Crystals of space group I-42d that contain arsenic and their minimum optical phonon frequency, lattice parameter a and band gap

Calculations with PBEsol in the unnamed code gave the minimum optical phonon frequency, lattice parameter a and band gap of 9 crystals of space group I-42d that contain arsenic. The table shows the results. The mean atomic mass is set by the formula of each crystal. The calculations do not affect it.

```
crystal  min. optical phonon at Γ (cm⁻¹)  mean atomic mass (u)  a (Å)  band gap (eV)
GeSnAs2                               34                 85.30   6.91           0.00
ZnGeAs2                               66                 71.96   5.66           0.15
SiSnAs2                               32                 74.16   6.84           0.00
ZnSnAs2                               59                 83.48   5.84           0.00
CaSiAs2                               57                 54.50   6.84           0.68
CdGeAs2                               41                 83.72   5.94           0.00
GePbAs2                               29                107.42   7.04           0.00
ZnSiAs2                               72                 60.83   5.59           1.03
GaAlAs2                               80                 61.64   5.67           1.18
```

Crystals with a higher minimum optical phonon frequency mostly have a smaller lattice parameter a. GeSnAs2 and SiSnAs2 go against this trend. GeSnAs2 has the higher minimum optical phonon frequency of the two, 34 cm⁻¹ against 32 cm⁻¹. Yet its lattice parameter a is larger: 6.91 Å against 6.84 Å. Along ZnSiAs2 72 cm⁻¹, ZnGeAs2 66 cm⁻¹, ZnSnAs2 59 cm⁻¹, only one element is replaced, each time by the next one down its group. Each step lowers the minimum optical phonon frequency. The 3 crystals that contain zinc have a mean minimum optical phonon frequency of 66 cm⁻¹. The others have a mean of 46 cm⁻¹.

Band gaps from PBEsol are typically below the measured values.